## Calculated effective electron mass and band gap for crystals that contain yttrium

Calculations with rSCAN in VASP supplied the effective electron mass and band gap shown for the 16 crystals that contain yttrium in this table.

```
crystal	structure	electron mass (mₑ)	band gap (eV)
YAlN2	P4/mmm	0.1	0.93
YGaIn2N4	Pm	0.1	1.04
YIn2N3	P-3m1	0.2	1.37
YSc2N3	P-3m1	0.2	0.35
Y3Al2BN6	P3m1	0.3	2.04
YSc2InN4	Pmm2	0.3	1.15
YGa2N3	P-3m1	0.3	1.59
YSc3In2N6	Amm2	0.4	1.21
YAlO3	cubic perovskite	0.5	3.40
YHO2	Pnma	0.5	5.38
LaYAl2O6	P4/mmm	0.5	3.69
Y2AsPO8	I-4m2	0.6	5.12
YAlO3	R3m	0.7	3.03
LaYO3	P3m1	1.0	4.46
Cs2NaYBr6	Fm-3m	1.3	4.70
YPO4	I4_1/amd	1.6	6.59
```

- Taking only the 8 crystals that contain nitrogen, the effective electron mass averages 0.2 mₑ, whereas the others average 0.8 mₑ.
- The effective electron mass and the band gap move largely in step, and a larger band gap is found mostly among the crystals whose effective electron mass is larger.
- Compare YAlO3 (R3m) with YHO2. The former has the larger effective electron mass, 0.7 mₑ against 0.5 mₑ, but its band gap is smaller, 3.03 eV against 5.38 eV.